## Calculated density, formation energy and mean nearest-neighbour distance of crystals of two elements

The table below summarises the density, formation energy and mean nearest-neighbour distance of 8 crystals of two elements. All values were obtained from rev-vdW-DF2 calculations performed in Quantum ESPRESSO 7.5.

| crystal | structure | density (g/cm³) | formation energy (eV/atom) | mean nearest-neighbour distance (Å) |
|---|---|---|---|---|
| ScCl3 | R-3 | 2.5 | -2.3283 | 2.49 |
| HgF | I4/mmm | 9.7 | -1.2686 | 2.16 |
| TaS2 | R3m | 7.0 | -1.2002 | 2.48 |
| PdCl2 | R-3m | 4.7 | -0.3700 | 2.52 |
| GeSe | Ibam | 5.2 | -0.1504 | 2.58 |
| HgS | P3_121 | 9.1 | -0.1114 | 2.68 |
| SiTe | Cmc2_1 | 4.6 | 0.0268 | 2.47 |
| GaP | P-6m2 | 3.6 | 0.0442 | 2.26 |

For the crystals listed, knowledge of the density gives little indication of the formation energy.